**Maximum atomic spin moment and gap between filled and empty levels of point defects in crystals that contain selenium**

This table lists 7 point defects in crystals that contain selenium with their maximum atomic spin moment and gap between filled and empty levels. All values were calculated with r2SCAN in GPAW 26.7.0. For the crystal structures, a prior relaxation with PBE was used.

| crystal | crystal structure | defect | max. spin moment of an atom (μB) | gap between filled and empty levels (eV) |
|---|---|---|---|---|
| ZrCrAgSe4 | P2/m | Co-doped, cell of 28 atoms | 2.9 | 0.38 |
| GaInSe2 | – | Cd-doped, sheet, cell of 36 atoms | 0.1 | 0.22 |
| In2CdSe4 | P-42m | In vacancy, cell of 27 atoms | 0.1 | 0.00 |
| Al2SeS | – | Sb-doped, sheet, cell of 36 atoms | 0.2 | 0.00 |
| Ga2CdSe4 | I-4 | Bi-doped, cell of 35 atoms | 0.2 | 0.06 |
| Li2Se | Immm | F interstitial, +0.5% biaxial strain in the (110) plane, cell of 25 atoms | 0.3 | 0.28 |
| Li4SeS | R-3m | N-doped, cell of 24 atoms | 0.3 | 0.22 |

A larger maximum atomic spin moment usually goes with a larger gap between filled and empty levels in this table, with some exceptions. For Sb-doped Al2SeS and Cd-doped GaInSe2 the tendency is reversed: maximum atomic spin moment 0.2 μB against 0.1 μB, gap between filled and empty levels 0.00 eV against 0.22 eV, so Sb-doped Al2SeS has the larger maximum atomic spin moment but the smaller gap between filled and empty levels.